Calculations with r2SCAN in the unnamed code supply the bulk moduli of 12 crystals of two elements, which the following table sets side by side. Unlike the other columns, the mean atomic mass needs no calculation beyond the formula itself.

| crystal | mean atomic mass (u) | bulk modulus (GPa) |
|---|---|---|
| AlB2 (AlB2 type) | 16.20 | 187 |
| TiAl (P-6m2) | 37.42 | 113 |
| Be5Au (F-43m) | 40.34 | 145 |
| MoN (P6_3/mmc) | 54.98 | 370 |
| AlPd (CsCl type) | 66.70 | 170 |
| FeGe2 (I4/mcm) | 67.03 | 89 |
| AuAl2 (fluorite) | 83.64 | 125 |
| AgIn2 (I4/mcm) | 112.50 | 61 |
| Mo3Ir (Pm-3n) | 120.02 | 298 |
| PtSb (P6_3/mmc) | 158.42 | 137 |
| VPt3 (R-3m) | 159.05 | 253 |
| MoPt3 (Pmm2) | 170.30 | 283 |

In these crystals, the bulk modulus does not follow the mean atomic mass in any clear way. On average, the bulk modulus comes to 317 GPa for the 3 crystals that contain molybdenum and to 142 GPa for the rest.